Computed lattice parameter c, formation energy and volume per atom across crystals of the CdI2 type

Below are the calculated lattice parameter c, formation energy and volume per atom of 10 crystals of the CdI2 type. All values were obtained with SevenNet-l3i5 in SevenNet.

| crystal | c (Å) | formation energy (eV/atom) | volume per atom (Å³) |
|---|---|---|---|
| Co2Ru | 6.1973 | 0.1182 | 12.062 |
| CuPt2 | 6.5253 | -0.1486 | 14.359 |
| Co2Pd | 6.2970 | 0.0433 | 12.664 |
| Al2Mo | 2.6744 | -0.2156 | 15.228 |
| Al2Re | 2.5992 | -0.2923 | 14.080 |
| MgAl2 | 7.0853 | 0.0269 | 18.557 |
| Ir2Ru | 6.6809 | -0.0087 | 14.331 |
| NiTe2 | 5.2856 | -0.2353 | 23.086 |
| NiSi2 | 5.3829 | -0.1423 | 13.131 |
| Ti2O | 4.8081 | -1.8370 | 12.329 |

The formation energy is mostly higher where the lattice parameter c is larger, though not in every case. Ir2Ru and Co2Ru run against this tendency: Ir2Ru has the larger lattice parameter c (6.6809 Å against 6.1973 Å), yet its formation energy is lower (-0.0087 eV/atom against 0.1182 eV/atom). At 0.1182 eV/atom, the formation energy of Co2Ru is the highest in the set. That of Ti2O, -1.8370 eV/atom, is the lowest.